# Oxygen-doped crystals: substitution energy, change in volume per atom, density of states near the Fermi level and distance to the site's neighbours

Calculations with r2SCAN in the unnamed plane-wave code give the substitution energy, change in volume per atom, density of states near the Fermi level and distance to the site's neighbours of the 8 oxygen-doped crystals listed in the table below.

```
crystal     crystal structure                                                             defect  substitution energy (eV)  change in volume (%)  DOS within 0.4 eV of the Fermi level (states/eV per atom)  mean distance to neighbours (Å)
Hf3ZnN                   Cmcm                                          O-doped, cell of 30 atoms                    -1.321                -0.137                                                       0.54                            2.272
In2AsN                    R3m  O-doped, −2% biaxial strain in the (0001) plane, cell of 28 atoms                    -2.301                -0.128                                                       0.18                            2.342
Hf4CN2                 I4/mmm                                          O-doped, cell of 35 atoms                    -1.490                 0.030                                                       0.40                            2.333
Zr2HfTi2N5                 Cm                                          O-doped, cell of 30 atoms                    -1.512                 0.090                                                       0.37                            2.326
ZrTi4N5                  R-3m                                          O-doped, cell of 40 atoms                    -1.673                 0.226                                                       0.39                            2.217
Ti6CN5                   C2/m                                          O-doped, cell of 24 atoms                    -1.626                 0.285                                                       0.40                            2.195
Mo3P2C                    R32                                          O-doped, cell of 24 atoms                    -1.263                 0.513                                                       0.52                            2.387
Mn3N2                  I4/mmm                                          O-doped, cell of 40 atoms                    -1.963                 0.625                                                       0.32                            2.128
```

Of all the crystals in the table, O-doped Hf3ZnN has the highest density of states near the Fermi level, 0.54 states/eV per atom, and O-doped In2AsN the lowest, 0.18 states/eV per atom. A higher density of states near the Fermi level mostly goes together with a higher substitution energy in this table, although some crystals depart from this. Compare O-doped Hf3ZnN with O-doped Mo3P2C. The density of states near the Fermi level is 0.54 states/eV per atom for O-doped Hf3ZnN and 0.52 states/eV per atom for O-doped Mo3P2C, so that of O-doped Hf3ZnN is higher. Even so, the substitution energy of O-doped Hf3ZnN, -1.321 eV, is lower than that of O-doped Mo3P2C, -1.263 eV.